# Change in volume per atom and substitution energy for a set of point defects in crystals that contain silicon

We calculated the change in volume per atom and substitution energy of 10 point defects in crystals that contain silicon with MACE-MPA-0, using MACE. The results are given in the table.

| crystal | crystal structure | defect | change in volume (%) | substitution energy (eV) |
|---|---|---|---|---|
| Ge2SiN4 | spinel | Ga-doped, cell of 28 atoms | -0.33 | -0.56 |
| Si4Ge3C | P-43m | B-doped, cell of 32 atoms | -3.95 | 0.11 |
| Co4Si3Ge | R3 | Ni-doped, cell of 32 atoms | 0.21 | 0.18 |
| VSiC2 | P3m1 | Ga-doped, cell of 48 atoms | 0.66 | 0.94 |
| SiGeO4 | P-42_1m | B-doped, cell of 24 atoms | -0.25 | 1.36 |
| SiO2 | P1 | Al-doped, cell of 24 atoms | 3.75 | 1.48 |
| CoSi2 | fluorite | Cu-doped, cell of 24 atoms | 1.42 | 2.06 |
| SiS2 | I-42d | Cu-doped, cell of 24 atoms | 3.09 | 3.48 |
| Mg2SiO4 | spinel | In-doped, cell of 56 atoms | 1.51 | 4.09 |
| NiSi2 | fluorite | Pb-doped, cell of 48 atoms | 4.35 | 5.54 |

At 4.35 %, the change in volume per atom of Pb-doped NiSi2 is the largest in the set. The change in volume per atom of B-doped Si4Ge3C is the smallest, at -3.95 %. There is a tendency for the substitution energy to increase with the change in volume per atom. For Al-doped SiO2 and In-doped Mg2SiO4 the order is not as expected. Al-doped SiO2 has a larger change in volume per atom (3.75 % against 1.51 %) and a lower substitution energy (1.48 eV against 4.09 eV). The mean change in volume per atom is -1.08 % over the 4 crystals that contain germanium and 2.46 % over the remaining ones. Defect energies are given for neutral defects, with atoms exchanged with the pure elements.